For 9 films that contain oxygen I have put together the ionisation energy, electron affinity and band gap below. None of these numbers are measured. They come from PBE calculations run in CP2K. Before these calculations, the structures were relaxed with PBEsol, which is a different method from the one used for the values here.

```
crystal,crystal structure,film,ionisation energy (eV),electron affinity (eV),band gap (eV)
LiAlO2(11-20),R-3m,7.0 Å,5.73,2.448,3.28
RbTlO(100),P4/nmm,7.6 Å,3.54,2.775,0.76
BaTa2O6(100),Pbam,6.1 Å,5.65,2.778,2.88
CaLi2GeO4(100),I-42m,12.8 Å,6.99,3.404,3.59
SrTiO3(100),I4/mcm,8.2 Å,6.13,3.642,2.49
Sc2TeSeO(11-20),R3m,3.7 Å,5.55,4.117,1.43
ZnO(001),rock salt,17.1 Å,5.09,4.267,0.83
Ag2O3(010),Fdd2,9.6 Å,6.83,6.673,0.16
GeSnO4(100),Cmmm,12.9 Å,8.19,7.563,0.63
```

The band gap and the electron affinity mostly move in opposite directions here, with a larger band gap usually meaning a smaller electron affinity. An example that does not fit is SrTiO3(100), whose band gap of 2.49 eV is larger than the 0.76 eV of RbTlO(100), while its electron affinity, at 3.642 eV, is larger than the 2.775 eV of RbTlO(100). CaLi2GeO4(100) has the largest band gap in the table, at 3.59 eV. The smallest band gap belongs to Ag2O3(010), at 0.16 eV.